# Formation energy, minimum optical phonon frequency and maximum zone-centre phonon frequency without LO shift for a set of crystals that contain ruthenium

The table lists the formation energy, minimum optical phonon frequency and maximum zone-centre phonon frequency without LO shift of 13 crystals that contain ruthenium, calculated with MACE-MPA-0 in MACE 0.3.16.

| crystal | structure | formation energy (eV/atom) | min. optical phonon at Γ (cm⁻¹) | max. phonon at Γ, no LO shift (cm⁻¹) |
|---|---|---|---|---|
| RuPb2BiO6 | Fm-3m | -1.0739 | -215.76 | 635.9 |
| HfRuSn2O6 | P4/mmm | -1.7881 | -140.32 | 700.9 |
| ZrCo5RuGe6 | Cmm2 | -0.3284 | -55.28 | 314.7 |
| PdPt2RuSi2Ge2 | Pm | -0.5567 | 63.78 | 348.9 |
| BaSr2Ru3O9 | P4/mmm | -1.8807 | 63.91 | 609.9 |
| TaRu3 | Cu3Au type | -0.1891 | 68.31 | 154.1 |
| PdRuGe2 | P2_1 | -0.3427 | 78.48 | 237.6 |
| SrNbRu2Si2 | P4mm | -0.3611 | 79.79 | 325.2 |
| IrRuSi2 | Pmn2_1 | -0.6778 | 86.44 | 422.5 |
| RuTeSe | Pmn2_1 | -0.3683 | 95.24 | 239.8 |
| NiCuRu2 | P3m1 | 0.1382 | 95.34 | 231.6 |
| Co4CuRu | C2/m | 0.1604 | 101.07 | 234.7 |
| Co3Ni3Ru2 | P4mm | 0.1404 | 120.70 | 208.0 |

In most cases the formation energy is lower where the maximum zone-centre phonon frequency without LO shift is higher. Co4CuRu deviates from this trend: its maximum zone-centre phonon frequency without LO shift (234.7 cm⁻¹) exceeds that of TaRu3 (154.1 cm⁻¹), yet its formation energy (0.1604 eV/atom) is higher than that of TaRu3 (-0.1891 eV/atom). Co4CuRu has the highest formation energy in the table (0.1604 eV/atom), and BaSr2Ru3O9 has the lowest formation energy (-1.8807 eV/atom). For the subset of 3 crystals that contain oxygen, the mean formation energy is -1.5809 eV/atom. For the remaining crystals it is -0.2385 eV/atom. Negative entries in the phonon table denote imaginary frequencies, which indicate that the structure is not stable in this form.